# Data on crystals that contain molybdenum: density and elastic constant C33

Calculated with MACE-MPA-0 in MACE 0.3.16, the density and elastic constant C33 of 15 crystals that contain molybdenum are set out below.

```
crystal             density (g/cm³)  C33 (GPa)
Nb2MoCN2 (P-6m2)                8.2     625.97
RuMoN2 (R-3m)                   9.3     450.82
Nb3Mo3C4 (P4mm)                 8.2     510.13
MoSiC2 (R3m)                    5.3     297.20
Cr2WMoN4 (P3m1)                 9.8     751.68
TiCu2AgMo (I4mm)                8.4     151.22
CoCu2Mo (P4mm)                  9.2     166.12
Li2ReMoO6 (R-3)                 5.9     168.86
WMoN2 (R3)                     12.9     955.76
LaMoGe3 (P6_3/mmc)              7.5     175.09
Nb3Co7Mo3 (R3m)                 9.5     363.06
HfTiMo2CN3 (P3m1)               9.2     645.04
W3MoB8 (P3m1)                  10.9     602.11
HfMo3N4 (P4/mmm)                9.9     529.83
WMo3N4 (P-6m2)                 11.0     870.77
```

At 12.9 g/cm³, the density of WMoN2 is the highest in the table. The density of MoSiC2, at 5.3 g/cm³, is the lowest. Crystals with a higher density tend to have a higher elastic constant C33 as well.

One departure from the tendency involves Nb3Co7Mo3 and Nb2MoCN2. Although Nb3Co7Mo3 has the higher density of the two, at 9.5 g/cm³ against 8.2 g/cm³, its elastic constant C33 of 363.06 GPa is lower than the 625.97 GPa of Nb2MoCN2. Of the crystals listed, 4 contain tungsten. Their mean density is 11.2 g/cm³, compared with 8.2 g/cm³ for the others.